### Volume per atom and net spin moment per atom of crystals of two elements

The table below lists the volume per atom and net spin moment per atom of 9 crystals of two elements, all calculated with WC in GPAW 26.7.0.

```
crystal   structure  volume per atom (Å³)  net moment per atom (μB)
MnPt3    Cu3Au type                 14.68                     1.039
MnPd3    Cu3Au type                 14.45                     1.106
TaCo      CsCl type                 14.08                     0.000
FePd      CsCl type                 13.66                     1.697
FeF2       P4_2/mnm                 11.95                     0.000
FeF2         rutile                 11.88                     0.000
GaFe3    Cu3Au type                 11.86                     1.704
Fe3Ge    Cu3Au type                 11.68                     1.558
CrB2         P6/mmm                  7.47                     0.279
```

Taken side by side, the net spin moment per atom and the volume per atom of these crystals scatter without a clear pattern.